Listed below are the distance to the site's neighbours and change in volume per atom of 10 point defects in crystals that contain lead. All values were obtained from r2SCAN+rVV10 calculations in the unnamed code.

| crystal | crystal structure | defect | mean distance to neighbours (Å) | change in volume (%) |
|---|---|---|---|---|
| PbTe | rock salt | Ca-doped, cell of 32 atoms | 3.209 | -0.220 |
| Mg3Pb4Se4S3 | R3m | Sb-doped, cell of 42 atoms | 2.978 | 0.609 |
| Pb3TeSeS | P3m1 | In-doped, cell of 24 atoms | 2.968 | -1.104 |
| Sn2Pb5Se3S4 | Imm2 | 12.5% P | 2.878 | -0.943 |
| PbSe | rock salt | Ti-doped, cell of 32 atoms | 2.771 | -2.230 |
| PbSbS2Br | C2/m | P-doped, cell of 30 atoms | 2.736 | -0.497 |
| Si3Ge6SnPb2 | P31m | Sb-doped, cell of 36 atoms | 2.624 | 0.092 |
| Pb2Bi2Te5 | P-3m1 | 12.5% Ga | 2.609 | -0.675 |
| PbO2 | rutile | 12.5% C | 2.277 | 4.604 |
| PbO | P6_3mc | Sb-doped, cell of 32 atoms | 2.072 | -1.353 |

With 3.209 Å, the distance to the site's neighbours of Ca-doped PbTe is the largest in the set. With 2.072 Å, that of Sb-doped PbO is the smallest. Sorting the crystals by change in volume per atom does not produce any clear ordering in distance to the site's neighbours. The mean distance to the site's neighbours is 2.899 Å over the 4 entries that contain selenium and 2.588 Å over all other entries.